# Films with (001) faces and their electron affinity, ionisation energy and minimum direct gap

For 9 films with (001) faces I have computed the electron affinity, ionisation energy and minimum direct gap with AM05, using SIESTA. The results are collected in the table below. The geometries come from an earlier relaxation with PBEsol.

```
crystal        crystal structure                     film  electron affinity (eV)  ionisation energy (eV)  minimum direct gap (eV)
ZrTiO4(001)                 C2/m                   12.9 Å                     4.9                   7.945                     3.00
SiGe(001)                   C2/c         11.1 Å, H-capped                     3.5                   4.710                     1.18
TaNO(001)                 P2_1/c                   10.2 Å                     4.9                   6.673                     1.79
Zr2N2O(001)                    –    8 Å, O at the surface                     3.6                   5.216                     2.01
ZrGeSeO3(001)                  –  10 Å, Se at the surface                     4.4                   4.719                     0.76
ZrGeO4(001)                    –   10 Å, O at the surface                     3.5                   7.255                     3.78
ZrS2(001)                 P2_1/c                   12.4 Å                     4.2                   5.166                     1.11
GeSnO4(001)              P-42_1m                    6.1 Å                     6.4                   7.671                     1.26
BiSeCl(001)                 Pnma                    7.5 Å                     4.0                   5.845                     1.93
```

There is a tendency, though not a strict one, for the minimum direct gap to increase with the ionisation energy. I note an exception in GeSnO4(001) and Zr2N2O(001). Although GeSnO4(001) has a higher ionisation energy (7.671 eV) than Zr2N2O(001) (5.216 eV), its minimum direct gap of 1.26 eV is smaller than the 2.01 eV found for Zr2N2O(001). No crystal in the table exceeds ZrGeO4(001) in minimum direct gap (3.78 eV), and none falls below ZrGeSeO3(001) (0.76 eV).